For 9 point defects in crystals that contain oxygen, the distance to the site's neighbours and substitution energy given here come from PET-OMat-S+D3(BJ) calculations run in UPET 0.3.1.

| crystal | crystal structure | defect | mean distance to neighbours (Å) | substitution energy (eV) |
|---|---|---|---|---|
| SiO2 | C2 | Sb-doped, cell of 24 atoms | 2.006 | 5.8 |
| LaAlO3 | R-3c | Ga-doped, cell of 40 atoms | 1.968 | 3.4 |
| ZrHf3O8 | I-42m | Si-doped, cell of 48 atoms | 1.693 | 3.0 |
| Hf3TiO8 | I-42m | La-doped, cell of 24 atoms | 2.362 | 2.8 |
| ZnCdO2 | P3m1 | Cu-doped, −2.4% biaxial strain in the (0001) plane, cell of 36 atoms | 1.985 | 2.6 |
| Al3InO6 | R3 | Cd-doped, cell of 40 atoms | 2.295 | 2.3 |
| MgCdSn2O6 | R3 | Sb-doped, cell of 40 atoms | 2.326 | 1.1 |
| Ba3ZnN2O | P4/mmm | As-doped, cell of 28 atoms | 2.201 | 0.3 |
| KLiTaNbO6 | R3 | Ba-doped, cell of 40 atoms | 2.836 | -1.9 |

As a rule, though not strictly, the substitution energy falls as the distance to the site's neighbours rises in this table. Compare La-doped Hf3TiO8 with As-doped Ba3ZnN2O: the distance to the site's neighbours is 2.362 Å against 2.201 Å, while the substitution energy is 2.8 eV against 0.3 eV, so the substitution energy of La-doped Hf3TiO8 is higher despite its larger distance to the site's neighbours. Another counterexample comes from Sb-doped SiO2, whose distance to the site's neighbours (2.006 Å) is larger than that of Si-doped ZrHf3O8 (1.693 Å). Its substitution energy, however, is higher, at 5.8 eV versus 3.0 eV for Si-doped ZrHf3O8.

The defects are neutral, and their energies are for atoms exchanged with the pure elements.